The values in the table below are the density, formation energy and minimum direct gap of 13 crystals that contain magnesium, calculated with r2SCAN using GPAW 26.7.0.

| crystal | structure | density (g/cm³) | formation energy (eV/atom) | minimum direct gap (eV) |
|---|---|---|---|---|
| MgZn3Se2S2 | Cmm2 | 4.21 | -1.07 | 2.401 |
| MgZn3O4 | Pm | 5.01 | -1.93 | 1.635 |
| MgZn3O4 | Amm2 | 4.79 | -1.91 | 1.769 |
| MgPb2Se2S | P3m1 | 6.84 | -0.91 | 1.053 |
| MgO | wurtzite | 2.83 | -2.85 | 4.220 |
| Mg4TeSe3 | Pm-3m | 4.35 | -1.30 | 1.863 |
| SrMgF4 | P4/mmm | 4.00 | -3.83 | 6.699 |
| MgCdS2 | P4/mmm | 4.36 | -1.19 | 2.037 |
| MgZnO2 | R3m | 4.28 | -2.23 | 2.219 |
| Mg2TiSiO6 | Cm | 3.37 | -3.03 | 4.232 |
| MgMoN2 | P6_3/mmc | 6.38 | -1.06 | 1.785 |
| MgF2 | fluorite | 3.47 | -3.67 | 8.030 |
| Mg3Sb2 | P-3m1 | 4.02 | -0.50 | 1.789 |

The highest density belongs to MgPb2Se2S and the lowest density belongs to MgO, with values of 6.84 g/cm³ and 2.83 g/cm³. The minimum direct gap tends to move opposite to the density, in the sense that crystals whose density is higher mostly have a smaller minimum direct gap. An example that does not follow the pattern is SrMgF4, whose density of 4.00 g/cm³ exceeds the 2.83 g/cm³ of MgO, while the minimum direct gap of SrMgF4 (6.699 eV) is larger than that of MgO (4.220 eV). For SrMgF4 and Mg3Sb2 the density is nearly the same, 4.00 g/cm³ against 4.02 g/cm³, whereas the minimum direct gap differs markedly, 6.699 eV against 1.789 eV. Calculations of this kind don't show whether all of these crystals can actually be made, and some of them exist only on paper.